We calculated the effective electron mass and band gap of 14 crystals that contain germanium with PBEsol in FLEUR MaX-R8.1 and list the results below. Structural relaxation preceded these calculations and used r2SCAN. Unlike the other columns, the mean atomic mass comes from the formula, not from the calculations.

```
crystal,structure,electron mass (mₑ),band gap (eV),mean atomic mass (u)
ZrPdGe,half-Heusler,0.69,0.7,90
HfGeO4,R-3m,0.37,1.6,53
HfGeO4,P-4m2,0.26,1.2,53
Ca2SiGeO6,Fm-3m,0.30,2.2,28
Hf2GeO6,Immm,0.49,0.8,58
Si2GeSnO8,Cmmm,0.31,2.6,31
HfGeO3,cubic perovskite,0.27,1.5,60
ZrGeO4,R-3m,0.93,1.7,38
NbRhGe,half-Heusler,0.20,0.6,89
GeSnTeS,R3m,0.30,0.4,88
TaIrGe,half-Heusler,0.27,0.9,149
TiPdGe,half-Heusler,1.14,0.7,76
HfPdGe,half-Heusler,0.63,0.6,119
Sr2SiGeO6,Fm-3m,0.24,1.3,37
```

No crystal in the table exceeds TiPdGe in effective electron mass, at 1.14 mₑ, and none falls below NbRhGe, at 0.20 mₑ. Ranked by effective electron mass, the crystals show no orderly sequence in mean atomic mass. A mean effective electron mass of 0.82 mₑ is found for the 3 crystals that contain palladium, compared with 0.36 mₑ for all others. Along the series TiPdGe 1.14 mₑ, ZrPdGe 0.69 mₑ, HfPdGe 0.63 mₑ, only one element changes, moving down a group, and the effective electron mass falls at each step.